PBEsol calculations in VASP gave the surface energy and work function listed here for 8 films with (100) faces that contain boron.

| crystal | crystal structure | film | surface energy (J/m²) | work function (eV) |
|---|---|---|---|---|
| HfVB2(100) | Pmn2_1 | 9.2 Å | 3.41 | 3.87 |
| Mn2AlB2(100) | Cmmm | 4.3 Å | 3.49 | 4.62 |
| AlBP2(100) | C2/m | 5.9 Å | 0.72 | 4.82 |
| AlB2PN2(100) | Imm2 | 6.4 Å | 2.13 | 4.32 |
| YNi2B2C(100) | I4/mmm | 5.3 Å | 2.44 | 4.15 |
| MnCoB2(100) | Pmn2_1 | 7.5 Å | 3.37 | 5.08 |
| RuB2(100) | Pmmn | 7.1 Å | 2.95 | 4.98 |
| V3B2(100) | P4/mbm | 8.5 Å | 4.31 | 4.22 |

Sorting by work function gives no clear order in surface energy. Mean surface energy: 2.11 J/m² for the 3 crystals that contain aluminium, 3.30 J/m² for the rest.